### Crystals of space group F-43m, density of states near the Fermi level and elastic constant C12

I calculated the density of states near the Fermi level and elastic constant C12 of 11 crystals of space group F-43m with PBEsol in VASP, and the table below lists the results.

| crystal | DOS within 0.2 eV of the Fermi level (states/eV per atom) | C12 (GPa) |
|---|---|---|
| Li2PdSb | 0.31 | 68 |
| Ag2AuGe | 0.19 | 118 |
| TiTaRuW | 0.55 | 178 |
| Na2AuSn | 0.35 | 36 |
| Cu2AgSn | 0.22 | 119 |
| AlCuAgPd | 0.32 | 152 |
| Na2GaIn | 0.22 | 22 |
| Be5Co | 0.46 | 67 |
| LiZnPtSn | 0.26 | 103 |
| TiCu4Ir | 0.80 | 143 |
| KGaHg2 | 0.43 | 26 |

Of all entries, TiCu4Ir comes out with the highest density of states near the Fermi level (0.80 states/eV per atom), while Ag2AuGe has the lowest (0.19 states/eV per atom). As far as I can tell, the elastic constant C12 and the density of states near the Fermi level vary independently in this table. The 3 crystals that contain silver have a mean density of states near the Fermi level of 0.24 states/eV per atom, the others one of 0.42 states/eV per atom.